Calculated substitution energy, distance to the site's neighbours and change in volume per atom for silicon-doped crystals

Using MACE and MACE-MPA-0, the substitution energy, distance to the site's neighbours and change in volume per atom were calculated for 11 silicon-doped crystals. The results are tabulated below.

```
crystal    crystal structure                                                              defect  substitution energy (eV)  mean distance to neighbours (Å)  change in volume (%)
CuCSN                 P6_3mc                                          Si-doped, cell of 32 atoms                       3.1                             1.62                   0.7
Al5InN6                 P3m1                                          Si-doped, cell of 48 atoms                       4.6                             2.37                   2.4
Ta4NbC5                 R-3m                                          Si-doped, cell of 40 atoms                       2.8                             2.40                   2.1
TaAlB4                  Pmmm                                          Si-doped, cell of 24 atoms                       2.2                             2.41                   0.4
Al4SbAsP2                R3m                                          Si-doped, cell of 32 atoms                       0.6                             2.43                  -1.4
Al5GaAs6                  Cm                                          Si-doped, cell of 36 atoms                       1.6                             2.45                   0.3
Mn2As                 P4/nmm                                          Si-doped, cell of 24 atoms                      -0.3                             2.46                  -1.3
RbGa3                  I-4m2                                          Si-doped, cell of 24 atoms                       0.5                             2.53                  -1.1
Li3P                P6_3/mmc  Si-doped, +2% biaxial strain in the (0001) plane, cell of 72 atoms                       2.3                             2.70                   0.3
AlPt3             Cu3Au type                                          Si-doped, cell of 32 atoms                       1.3                             2.76                  -0.3
Mn3Al10             P6_3/mmc                                          Si-doped, cell of 26 atoms                       0.3                             2.78                  -0.7
```

The substitution energy is highest for Si-doped Al5InN6 and lowest for Si-doped Mn2As, with values of 4.6 eV and -0.3 eV respectively. Taken as a whole, the entries with a larger change in volume per atom also show a higher substitution energy in most cases. The trend does not hold for Si-doped Mn3Al10 and Si-doped Al4SbAsP2. Although the change in volume per atom of Si-doped Mn3Al10 is larger (-0.7 % compared with -1.4 %), its substitution energy of 0.3 eV is lower than the 0.6 eV of Si-doped Al4SbAsP2. A mean substitution energy of 0.6 eV is found for the 3 crystals that contain arsenic, against 2.1 eV for all other entries.

Only neutral defects are treated, and the energies assume that atoms are exchanged with the pure elements.